Calculations with LDA in CP2K provided the bulk modulus and longitudinal speed of sound of the 9 crystals of space group I-4 in the table.

```json
[
  {"crystal": "Si4GeSnC2", "bulk modulus (GPa)": 128.4, "longitudinal speed of sound (km/s)": 7.5},
  {"crystal": "AlGaAg2S4", "bulk modulus (GPa)": 79.7, "longitudinal speed of sound (km/s)": 4.9},
  {"crystal": "Si4Ge5Sn", "bulk modulus (GPa)": 79.0, "longitudinal speed of sound (km/s)": 5.8},
  {"crystal": "Ga4SbAsP2", "bulk modulus (GPa)": 75.5, "longitudinal speed of sound (km/s)": 5.2},
  {"crystal": "YInAg2S4", "bulk modulus (GPa)": 66.0, "longitudinal speed of sound (km/s)": 4.1},
  {"crystal": "AlGaCuAgTe4", "bulk modulus (GPa)": 56.8, "longitudinal speed of sound (km/s)": 3.9},
  {"crystal": "BPS4", "bulk modulus (GPa)": 46.0, "longitudinal speed of sound (km/s)": 5.8},
  {"crystal": "BSbO4", "bulk modulus (GPa)": 40.5, "longitudinal speed of sound (km/s)": 4.0},
  {"crystal": "AlGaCdTe4", "bulk modulus (GPa)": 34.8, "longitudinal speed of sound (km/s)": 3.3}
]
```

The longitudinal speed of sound ranges from 3.3 km/s for AlGaCdTe4 to 7.5 km/s for Si4GeSnC2. For most pairs of crystals in the table, the one with the higher bulk modulus also has the higher longitudinal speed of sound. Although the bulk modulus of AlGaAg2S4 (79.7 GPa) is higher than that of BPS4 (46.0 GPa), the longitudinal speed of sound of AlGaAg2S4 (4.9 km/s) is lower than that of BPS4 (5.8 km/s). For the 3 crystals that contain aluminium, the mean longitudinal speed of sound is 4.0 km/s. For the remaining crystals it is 5.4 km/s.